The table gives calculated density of states near the Fermi level and change in volume per atom for 8 point defects in crystals that contain molybdenum. The calculations were done in the unnamed plane-wave code at the PBEsol level.

```
crystal    crystal structure                      defect  DOS within 0.4 eV of the Fermi level (states/eV per atom)  change in volume (%)
TiMo2SiC4               P3m1                      25% Ta                                                      0.476                 1.471
WMo3N4                    Cm  Zr-doped, cell of 32 atoms                                                      0.419                 1.135
Mo6C5                   C2/m   B-doped, cell of 33 atoms                                                      0.564                 0.661
Re3MoO12              P4/mmm   F-doped, cell of 32 atoms                                                      0.226                 0.477
CrMo3N4                P-3m1  Co-doped, cell of 32 atoms                                                      0.478                 0.449
TiAl4Mo                 Amm2  Ga-doped, cell of 36 atoms                                                      0.610                -0.068
GaMo2C              P6_3/mmc  Zn-doped, cell of 32 atoms                                                      0.567                -0.273
Ir3Mo               P6_3/mmc  Co-doped, cell of 24 atoms                                                      0.649                -1.004
```

Looking at the density of states near the Fermi level, the two ends are Co-doped Ir3Mo (0.649 states/eV per atom) and F-doped Re3MoO12 (0.226 states/eV per atom). In general, the density of states near the Fermi level goes down as the change in volume per atom goes up, although not in every case. One case that goes against this is TiMo2SiC4 with 25% Ta compared with F-doped Re3MoO12. With a change in volume per atom of 1.471 % against 0.477 %, TiMo2SiC4 with 25% Ta has the larger change in volume per atom, but its density of states near the Fermi level of 0.476 states/eV per atom is higher than the 0.226 states/eV per atom of F-doped Re3MoO12.